The table gives the densities calculated for 7 crystals that contain boron. The calculations were performed with Quantum ESPRESSO at the LDA level. No calculation is involved in the mean atomic mass, which is fixed by the formula of each compound.

\begin{tabular}{lrrr}
\hline
crystal & structure & mean atomic mass (u) & density (g/cm³) \\
\hline
YB6 & Pm-3m & 22 & 3.86 \\
AlBP2 & P-6m2 & 25 & 2.12 \\
MoBC & P-6m2 & 40 & 7.96 \\
B3SbAsP & P3m1 & 43 & 5.13 \\
OsBC & P6\_3mc & 71 & 13.90 \\
NiW2B2 & Immm & 90 & 14.92 \\
CoW2B2 & Immm & 90 & 15.04 \\
\hline
\end{tabular}

On the whole, crystals with a higher density are found to have a higher mean atomic mass. An exception is found for YB6 and AlBP2. The density of YB6 is higher (3.86 g/cm³ against 2.12 g/cm³), yet its mean atomic mass is lower (22 u against 25 u). The smaller density of AlBP2 relative to YB6 is caused by the volume per atom alone: 19.50 Å³ for AlBP2 against 9.45 Å³ for YB6. This more than offsets the heavier atoms of AlBP2, given that the density is obtained by dividing the mean atomic mass by the volume per atom. The highest density in the table is found for CoW2B2 (15.04 g/cm³), and the lowest for AlBP2 (2.12 g/cm³).